**Crystals that contain carbon and their maximum zone-centre phonon frequency without LO shift and elastic constant C11**

We calculated the maximum zone-centre phonon frequency without LO shift and elastic constant C11 of 12 crystals that contain carbon with PET-OMat-S+D3(BJ), using UPET, and collected the results in the table.

| crystal | structure | max. phonon at Γ, no LO shift (cm⁻¹) | C11 (GPa) |
|---|---|---|---|
| Si3C3N8 | R3 | 1656 | 511.6 |
| Si7SnC8 | R3m | 934 | 434.2 |
| SiSnC2 | P6_3mc | 887 | 332.2 |
| TiSiC2 | P3m1 | 845 | 334.8 |
| TaInC2 | P6_3mc | 831 | 240.7 |
| TiSiC2 | P6_3mc | 801 | 335.2 |
| K4PbCS | R3m | 620 | 20.7 |
| K4PbSeC | R3m | 619 | 18.9 |
| SnC | zinc blende | 558 | 206.7 |
| LiGaC | half-Heusler | 550 | 331.4 |
| ZrC | zinc blende | 532 | 175.1 |
| LiTlC | half-Heusler | 350 | 199.1 |

- Among these crystals, LiTlC has the lowest maximum zone-centre phonon frequency without LO shift (350 cm⁻¹) and Si3C3N8 the highest (1656 cm⁻¹).
- Crystals with a higher elastic constant C11 mostly have a higher maximum zone-centre phonon frequency without LO shift as well.
- An exception is LiGaC: its elastic constant C11 is higher than that of K4PbCS (331.4 GPa against 20.7 GPa), yet its maximum zone-centre phonon frequency without LO shift is lower (550 cm⁻¹ against 620 cm⁻¹).
- LiTlC and K4PbSeC also break the trend. Of the two, LiTlC has the higher elastic constant C11, 199.1 GPa compared with 18.9 GPa, yet its maximum zone-centre phonon frequency without LO shift, 350 cm⁻¹, is lower than that of K4PbSeC, 619 cm⁻¹.